The table below lists the lattice parameter a and Fermi velocity of 6 crystals of the WC type, calculated with PW91 in Quantum ESPRESSO. The formula alone determines the mean atomic mass, so that column is not a result of the calculations.

```
crystal   a (Å)  mean atomic mass (u)  mean Fermi velocity (×10⁵ m/s)
TaP      3.3243                   106                           4.080
HfN      3.0980                    96                           3.351
SiC      2.8681                    20                          10.654
WN       2.8679                    99                           7.013
AuPt     2.8234                   196                           6.822
VN       2.7405                    32                           2.425
```

SiC has the highest Fermi velocity, 10.654 ×10⁵ m/s, and VN the lowest, 2.425 ×10⁵ m/s. The lattice parameter a does not follow the Fermi velocity in any clear way here. The 3 crystals that contain nitrogen have a mean Fermi velocity of 4.263 ×10⁵ m/s, the others one of 7.185 ×10⁵ m/s.